This table brings together 9 crystals of three elements and reports their Debye temperature and bulk modulus, which we compute with PET-OMat-S in UPET 0.3.1.

<table>
<tr><th>crystal</th><th>structure</th><th>elastic Debye temperature (K)</th><th>bulk modulus (GPa)</th></tr>
<tr><td>TaW2Mo</td><td>C2/c</td><td>328</td><td>259.1</td></tr>
<tr><td>NiPt3W</td><td>Cm</td><td>310</td><td>255.0</td></tr>
<tr><td>Co2NiRu3</td><td>P-3m1</td><td>293</td><td>232.9</td></tr>
<tr><td>ScInN2</td><td>C2/m</td><td>581</td><td>176.6</td></tr>
<tr><td>Al4CoPt3</td><td>R3</td><td>359</td><td>175.3</td></tr>
<tr><td>MgTiPt2</td><td>P4/mmm</td><td>269</td><td>128.9</td></tr>
<tr><td>Ti2Al5Ag</td><td>Amm2</td><td>495</td><td>108.9</td></tr>
<tr><td>CaMg3H8</td><td>Immm</td><td>553</td><td>43.8</td></tr>
<tr><td>InTlTe2</td><td>I4/mcm</td><td>108</td><td>17.8</td></tr>
</table>

At the top of the range in bulk modulus stands TaW2Mo with 259.1 GPa. At the bottom stands InTlTe2 with 17.8 GPa. The Debye temperature varies from crystal to crystal without any evident link to the bulk modulus. With almost equal bulk modulus (176.6 GPa for ScInN2, 175.3 GPa for Al4CoPt3), the two crystals still reach quite different values of Debye temperature, 581 K and 359 K.